Calculated density of states near the Fermi level and maximum shift of a host atom of 11 point defects in crystals that contain tellurium are given below. Method: r2SCAN. Program: unnamed code.

```
crystal     crystal structure                                                                         defect  DOS within 0.4 eV of the Fermi level (states/eV per atom)  max. shift of a host atom (Å)
Re3MoTe4S4                R3m                                             S-on-Re antisite, cell of 48 atoms                                                       0.29                           0.23
Cu2SiTe3                 Imm2                                            Cu-on-Si antisite, cell of 30 atoms                                                       0.33                           0.08
ReMoTe2S2                Imm2                                              Re interstitial, cell of 25 atoms                                                       0.35                           0.75
FeTe2                    Pnnm                                                   Fe vacancy, cell of 23 atoms                                                       0.37                           0.08
NbWTe4                      –                     Te vacancy (next to 1 Nb and 2 W), sheet, cell of 35 atoms                                                       0.43                           0.49
PdTe2               CdI2 type                                                   Pd vacancy, cell of 26 atoms                                                       0.45                           0.26
Sb3Te2                   R-3m                                                   Te vacancy, cell of 64 atoms                                                       0.46                           0.16
SnTe2                   Fd-3m                                              Cu interstitial, cell of 25 atoms                                                       0.52                           0.09
La4InTe3               I4/mmm                                     Te vacancy (site 1 of 2), cell of 31 atoms                                                       0.54                           0.05
NiTe                NiAs type  Te-on-Ni antisite, +0.5% biaxial strain in the (0001) plane, cell of 32 atoms                                                       0.61                           0.25
Y4TeSe2                  R-3m                                      Y vacancy (6-fold site), cell of 27 atoms                                                       0.61                           0.09
```

Maximum shift of a host atom: maximum 0.75 Å (the Re interstitial in ReMoTe2S2), minimum 0.05 Å (the Te vacancy in La4InTe3). Density of states near the Fermi level and maximum shift of a host atom show no clear relation in this table.